# Log entry: band gap and ionisation energy of films that contain indium

Below are the band gap and ionisation energy for 9 films that contain indium. I computed every value with PBE+D4 in CP2K 2026.2. All geometries come from an earlier relaxation with PBE.

```
crystal         crystal structure    film  band gap (eV)  ionisation energy (eV)
Al2InAs2P(100)               Imm2   4.1 Å          1.933                    5.68
AlIn2N3(100)               Cmc2_1  15.4 Å          0.796                    5.20
InAs(110)             zinc blende   6.5 Å          0.526                    4.93
CuInS2(110)                 I-42d   5.9 Å          0.937                    5.18
Ga2InAsP2(100)               Imm2   8.1 Å          1.271                    5.19
In2AsP(11-20)                 R3m   6.4 Å          0.640                    5.01
InN(110)              zinc blende   5.3 Å          0.578                    5.15
LuInO3(100)                  C2/m  17.5 Å          1.914                    6.18
InCuSe2(110)                I-42d   4.2 Å          1.189                    5.24
```

Al2InAs2P(100) has the largest band gap in the table (1.933 eV), and InAs(110) has the smallest band gap (0.526 eV). Crystals with a higher ionisation energy mostly have a larger band gap as well, though not in every case. Compare AlIn2N3(100) and CuInS2(110). The ionisation energy of AlIn2N3(100) is higher (5.20 eV against 5.18 eV), and still its band gap is smaller (0.796 eV against 0.937 eV). The ionisation energy hardly separates Ga2InAsP2(100) from InN(110) (5.19 eV against 5.15 eV), while the band gap does: 1.271 eV against 0.578 eV.